**Tin-doped crystals compared by maximum atomic spin moment and substitution energy**

The table lists maximum atomic spin moment and substitution energy for 9 tin-doped crystals. All values were calculated with PBE in Quantum ESPRESSO.

| crystal | crystal structure | defect | max. spin moment of an atom (μB) | substitution energy (eV) |
|---|---|---|---|---|
| LiPF6 | R-3 | Sn-doped, +3% biaxial strain in the (0001) plane, cell of 32 atoms | 0.084 | 4.1 |
| AlGaInP3 | Imm2 | Sn-doped, cell of 30 atoms | 0.092 | 2.4 |
| ScBiO3 | R3c | Sn-doped, cell of 30 atoms | 0.131 | 6.5 |
| Li3PO4 | Pmn2_1 | Sn-doped, cell of 32 atoms | 0.137 | 7.3 |
| Sc2AlGaO6 | R3 | Sn-doped, cell of 40 atoms | 0.156 | 2.5 |
| LaSc2AlO6 | R3 | Sn-doped, cell of 40 atoms | 0.170 | 4.3 |
| Li2VAlO4 | P2/m | Sn-doped, cell of 32 atoms | 1.622 | 5.2 |
| VInB2O6 | R-3 | Sn-doped, cell of 40 atoms | 1.783 | 2.6 |
| TaCrO4 | Cmmm | Sn-doped, −3% biaxial strain in the (001) plane, cell of 24 atoms | 2.193 | 4.4 |

Knowing the substitution energy of a crystal here does not help predict its maximum atomic spin moment.